Using the unnamed code and HSE06, we calculated the bulk modulus, Debye temperature and shear modulus for 6 crystals of space group Amm2, and the table shows the results.

| crystal | bulk modulus (GPa) | elastic Debye temperature (K) | shear modulus (GPa) |
|---|---|---|---|
| Ti3Ag5 | 89 | 263 | 34 |
| Zr2TeSe | 114 | 365 | 71 |
| WMoSiGe3 | 204 | 563 | 176 |
| W2SiGe3 | 210 | 527 | 180 |
| W2Si3Ge | 230 | 598 | 202 |
| TaWMo2N4 | 388 | 617 | 204 |

Of all the crystals here, TaWMo2N4 has the highest Debye temperature (617 K) and Ti3Ag5 the lowest (263 K). A higher Debye temperature mostly comes with a higher shear modulus. Not every crystal fits. WMoSiGe3 has a Debye temperature of 563 K and W2SiGe3 one of 527 K, so the Debye temperature of WMoSiGe3 is higher. Yet the shear modulus of WMoSiGe3 is lower: 176 GPa against 180 GPa. On average, the Debye temperature is 563 K for the 3 crystals that contain germanium and 415 K for the others.